**Table of density, mean nearest-neighbour distance and c-axis Drude plasma energy for crystals of space group P-3m1**

Table 1 lists the density, mean nearest-neighbour distance and c-axis Drude plasma energy of 10 crystals of space group P-3m1. I calculated all values with PBEsol in the unnamed code.

| crystal | density (g/cm³) | mean nearest-neighbour distance (Å) | c-axis Drude plasma energy (eV) |
|---|---|---|---|
| TiTa2Ru3 | 13.108 | 2.67 | 5.33 |
| CuAuPd2Sn2 | 11.725 | 2.70 | 5.12 |
| AgSn | 8.783 | 2.90 | 8.90 |
| In3Ag2 | 8.358 | 2.86 | 7.87 |
| SrCu2Sb2 | 6.384 | 2.71 | 3.80 |
| LaAl2Sb2 | 5.549 | 2.85 | 3.70 |
| TiAgS2 | 5.466 | 2.51 | 2.18 |
| LaAl2Ga2 | 4.945 | 2.67 | 4.72 |
| SrAl2Ge2 | 4.201 | 2.67 | 1.08 |
| SrAl2Ga2 | 3.976 | 2.72 | 4.22 |

The c-axis Drude plasma energy ranges from 1.08 eV for SrAl2Ge2 to 8.90 eV for AgSn. As a rule, though not without exception, a crystal with a higher c-axis Drude plasma energy also has a higher density here. The trend breaks down for SrAl2Ga2 relative to TiAgS2. Its c-axis Drude plasma energy is higher, at 4.22 eV against 2.18 eV, but its density is lower, at 3.976 g/cm³ against 5.466 g/cm³. The 3 crystals that contain strontium have a mean c-axis Drude plasma energy of 3.03 eV, compared with 5.40 eV for the remaining ones.